Below are 9 crystals of space group P3m1, each with its longitudinal speed of sound, bulk modulus and elastic constant C33 as calculated with MACE-MPA-0 in MACE.

```
crystal    longitudinal speed of sound (km/s)  bulk modulus (GPa)  C33 (GPa)
AlB3P2N2                                 9.59                 175      372.2
Al2PN                                    8.39                 118      255.9
Al3CoNiCu                                6.47                 164      309.7
AlInP2                                   5.92                  78      144.6
MgHfN2                                   5.82                 168      326.9
TaW2CN2                                  5.48                 316      547.4
Mg3HgSeS3                                4.47                  51       80.5
Cd3TeSeS                                 3.34                  39       69.2
CdHgSeS                                  3.17                  43       79.3
```

Rank the crystals by bulk modulus, then by elastic constant C33: the two rankings match exactly. The bulk modulus ranges from 39 GPa for Cd3TeSeS up to 316 GPa for TaW2CN2. Of the crystals here, 3 contain selenium. The bulk modulus averages 44 GPa among them and 170 GPa among the rest.